### Calculated ionisation energy and minimum direct gap for films that contain strontium

The table listed the ionisation energy and minimum direct gap of 14 films that contain strontium, calculated with LDA in VASP. Structural relaxation had been carried out earlier with a different method, PBEsol.

| crystal | crystal structure | film | ionisation energy (eV) | minimum direct gap (eV) |
|---|---|---|---|---|
| Sr2Ca2SiGe(100) | Pmn2_1 | 9.8 Å | 3.1 | 0.25 |
| Sr2Li2TeC(100) | Pmn2_1 | 8.2 Å | 2.7 | 0.29 |
| SrCdSnH2(11-20) | P3m1 | 9.5 Å | 4.5 | 0.63 |
| SrAl2InSb(11-20) | P3m1 | 4.5 Å | 4.2 | 0.71 |
| SrO(110) | rock salt | 5.4 Å | 3.2 | 1.00 |
| SrSe(110) | rock salt | 15.4 Å | 4.3 | 1.65 |
| Sr2Ca2H7F(010) | – | 14 Å, F at the surface | 4.0 | 2.69 |
| SrCaH4(010) | Pmc2_1 | 13.9 Å | 4.1 | 2.69 |
| Sr2Ca2H7Br(010) | – | 14 Å, Br at the surface | 6.0 | 3.09 |
| Sr2Ca2H7Cl(010) | – | 14 Å, Cl at the surface | 5.6 | 3.12 |
| SrHfO3(001) | Pnma | 11.5 Å | 6.1 | 3.73 |
| SrCdF4(11-20) | R-3m | 7.9 Å | 7.0 | 4.18 |
| SrPbF4(001) | – | 8 Å, Sr at the surface | 6.6 | 4.59 |
| SrCa2F6(100) | I4/mmm | 7.8 Å | 7.1 | 5.77 |

Of the crystals listed, SrCa2F6(100) had the largest minimum direct gap, 5.77 eV, and Sr2Ca2SiGe(100) had the smallest minimum direct gap, 0.25 eV. A higher ionisation energy mostly went together with a larger minimum direct gap. Compared with Sr2Ca2H7F(010), SrCdSnH2(11-20) had a higher ionisation energy, 4.5 eV against 4.0 eV, but a smaller minimum direct gap, 0.63 eV against 2.69 eV, contrary to the tendency. A mean minimum direct gap of 4.31 eV was found for the 4 crystals that contain fluorine, compared with 1.72 eV for the remainder.